The following table gives calculated values of outward shift of the neighbours and maximum shift of a host atom for 10 oxygen vacancies in crystals that contain oxygen. All calculations used SevenNet-0+D3(BJ) and were run in SevenNet.

```
crystal    crystal structure                                               defect  mean outward shift of neighbours (Å)  max. shift of a host atom (Å)
NbVO5                     Cm   O vacancy (next to 2 Nb and 1 V), cell of 27 atoms                                 -0.01                           2.52
AgNO2                   Imm2                          O vacancy, cell of 31 atoms                                 -0.64                           0.85
Mg5ZnO6                 C2/m  O vacancy (next to 5 Mg and 1 Zn), cell of 35 atoms                                 -0.04                           0.58
KClO3                    R3m                          O vacancy, cell of 44 atoms                                 -0.11                           0.27
SiGeO4                P2_1/c  O vacancy (next to 1 Ge and 2 Si), cell of 35 atoms                                  0.01                           0.25
KTaO3       cubic perovskite                          O vacancy, cell of 34 atoms                                  0.19                           0.19
Mg2Pd3O8              P6_3mc           O vacancy (next to 3 Pd), cell of 25 atoms                                  0.02                           0.19
YNbO4                   C2/c            O vacancy (4-fold site), cell of 23 atoms                                 -0.01                           0.14
Ba2ZrTiO6              Fm-3m                          O vacancy, cell of 29 atoms                                  0.09                           0.11
ZrO2                  P2_1/c            O vacancy (3-fold site), cell of 23 atoms                                  0.04                           0.11
```

A larger outward shift of the neighbours mostly goes with a smaller maximum shift of a host atom in this table. Compare the O vacancy in NbVO5 and the O vacancy in KClO3: the outward shift of the neighbours is -0.01 Å for the O vacancy in NbVO5 and -0.11 Å for the O vacancy in KClO3, so the O vacancy in NbVO5 has the larger outward shift of the neighbours. Its maximum shift of a host atom, however, is larger: 2.52 Å against 0.27 Å.